# Films with (11-20) faces: surface energy and mean nearest-neighbour distance from calculation

For 16 films with (11-20) faces, the surface energy and mean nearest-neighbour distance were computed with MACE-MPA-0 in MACE, and the results appear in the table.

| crystal | crystal structure | film | surface energy (J/m²) | mean nearest-neighbour distance (Å) |
|---|---|---|---|---|
| ScGaN2(11-20) | R3m | 5.0 Å | 1.28 | 1.94 |
| MgZnO2(11-20) | R-3m | 6.0 Å | 1.66 | 2.02 |
| TaVC(11-20) | P3m1 | 6.1 Å | 2.99 | 2.03 |
| Ti2C(11-20) | R-3m | 6.2 Å | 2.80 | 2.03 |
| NbN(11-20) | WC type | 7.4 Å | 2.40 | 2.15 |
| TaNbC2(11-20) | R-3m | 7.9 Å | 2.63 | 2.17 |
| Al4AsP3(11-20) | R3m | 3.9 Å | 0.70 | 2.33 |
| TiNiSi4(11-20) | R-3m | 5.5 Å | 1.52 | 2.33 |
| Al2Ga3SbP4(11-20) | R3m | 5.9 Å | 0.64 | 2.36 |
| CoCu(11-20) | WC type | 3.7 Å | 1.92 | 2.37 |
| CoAg(11-20) | R-3m | 9.5 Å | 0.91 | 2.51 |
| CuAuSn2(11-20) | P-3m1 | 6.5 Å | 0.61 | 2.70 |
| AlAg(11-20) | WC type | 8.9 Å | 0.82 | 2.72 |
| Ag(11-20) | R-3m | 4.3 Å | 0.85 | 2.84 |
| BaNa2S2(11-20) | P-3m1 | 13.6 Å | 0.51 | 2.87 |
| BaCd2Sb2(11-20) | P-3m1 | 9.7 Å | 0.43 | 3.00 |

At one end of the range was TaVC(11-20), with a surface energy of 2.99 J/m². At the other was BaCd2Sb2(11-20), with 0.43 J/m². Where the surface energy was higher, the mean nearest-neighbour distance was usually smaller. A counterexample came from TaNbC2(11-20) and ScGaN2(11-20): with 2.63 J/m² the surface energy of TaNbC2(11-20) was higher than the 1.28 J/m² of ScGaN2(11-20), but its mean nearest-neighbour distance of 2.17 Å was larger than 1.94 Å. A similar departure appeared when CoAg(11-20) was set beside Al4AsP3(11-20). Although the surface energy of CoAg(11-20) was higher, at 0.91 J/m² to 0.70 J/m², its mean nearest-neighbour distance was larger, at 2.51 Å against 2.33 Å. Among the 3 crystals that contain carbon, the surface energy averaged 2.81 J/m², against 1.10 J/m² among the rest.